Band gaps of crystals that contain silicon

Given below are band gaps of 12 crystals that contain silicon, as calculated with PBEsol+U using Quantum ESPRESSO. Structures were relaxed beforehand with PBE, not with the method used here. The mean atomic mass is not a calculated result. It follows from the formula. It is not shown by calculations of this kind that all these crystals can be made. Some have only been described on paper.

```
crystal,structure,band gap (eV),mean atomic mass (u)
Hf3SiO8,P-43m,4.27,57.63
Sr2HfSi2O8,P4bm,3.70,41.38
HfTiSiGeO8,I-4m2,2.83,37.92
HfTiSi2N4O2,P1,2.70,37.06
SnSiO4,Cmmm,1.75,35.13
Sr2ZrSi2O8,P4bm,3.80,34.66
Sr2Si2GeO8,P4bm,3.25,33.23
SiGeN2O,Cc,3.61,28.95
MgZnSiGeO6,R3,3.51,28.64
SiGeO4,Cmmm,2.68,27.45
MgZnSi2O6,R3,4.37,24.18
TiSiN2O,Cc,2.58,23.99
```

Of all entries, MgZnSi2O6 has the largest band gap (4.37 eV) and SnSiO4 the smallest (1.75 eV). The mean atomic mass and the band gap appear unrelated here.